Computed transverse speed of sound and elastic constant C11 of crystals that contain nitrogen

This table gives the transverse speed of sound and elastic constant C11 of 15 crystals that contain nitrogen. Every value was computed with SevenNet-0 using SevenNet.

\begin{tabular}{lrr}
\hline
crystal & transverse speed of sound (km/s) & C11 (GPa) \\
\hline
ZrMo3N4 (P-3m1) & 3.68 & 430 \\
Ge2SnN4 (R3m) & 3.60 & 322 \\
Ta2WCN2 (P3m1) & 2.73 & 399 \\
ZrVCN (R3m) & 3.06 & 324 \\
Zr6C5N (P-3m1) & 4.58 & 413 \\
CrMoN2 (R-3m) & 2.65 & 272 \\
YSc3InN5 (R3m) & 4.02 & 307 \\
Fe2Rh2N (P4/mmm) & 2.46 & 332 \\
Hf3Ta2WN6 (P-6) & 2.13 & 292 \\
WN (WC type) & 2.46 & 552 \\
CrInCN (P4/mmm) & 3.09 & 296 \\
AlIn4N5 (I4/mmm) & 3.23 & 308 \\
TiCrN2 (P4/mmm) & 3.94 & 418 \\
Sc6InN7 (R-3m) & 4.33 & 312 \\
TiNbCN (P3m1) & 4.25 & 435 \\
\hline
\end{tabular}

Sorted by elastic constant C11, the crystals fall in no recognizable order of transverse speed of sound. AlIn4N5 and Sc6InN7 have nearly the same elastic constant C11 (308 GPa and 312 GPa) but clearly different transverse speed of sound: 3.23 km/s against 4.33 km/s. Some of these crystals exist only on paper. Calculations of this kind cannot show whether all of them can be made.